Crystals of four elements: calculated effective electron mass, density, band gap and volume per atom

Calculations with VASP at the PBE level yielded the effective electron mass, density, band gap and volume per atom reported below for 11 crystals of four elements.

| crystal | structure | electron mass (mₑ) | density (g/cm³) | band gap (eV) | volume per atom (Å³) |
|---|---|---|---|---|---|
| Sc4AlGa3N8 | P-4 | 0.77 | 4.206 | 2.539 | 13.029 |
| GaTlTeSe | Fmmm | 0.45 | 6.596 | 0.475 | 30.254 |
| Na2ZnSiO4 | Pc | 0.42 | 3.240 | 3.172 | 13.032 |
| Sr2ZrHfO6 | Pmna | 0.64 | 6.392 | 3.661 | 14.053 |
| LiH2ClO | Cmcm | 0.47 | 1.758 | 5.412 | 11.411 |
| CsBaI2Cl | P4/mmm | 0.39 | 3.317 | 3.701 | 56.009 |
| Sc8AlInN10 | R-3m | 0.32 | 4.674 | 0.307 | 11.395 |
| Zn2Pb3SeS4 | R3m | 0.27 | 6.159 | 1.038 | 25.872 |
| LuScGe2O7 | C2 | 0.46 | 5.441 | 3.979 | 13.239 |
| ScAl5Ga2N8 | P-42m | 0.39 | 3.930 | 3.176 | 11.392 |
| MgZn5Sn2Te8 | P3m1 | 0.64 | 4.965 | 0.653 | 33.641 |

The largest effective electron mass in the table is found for Sc4AlGa3N8, at 0.77 mₑ, and the smallest for Zn2Pb3SeS4, at 0.27 mₑ. Within this table, the effective electron mass and the band gap show no clear relation to each other.

Band gaps calculated with PBE are usually smaller than measured ones.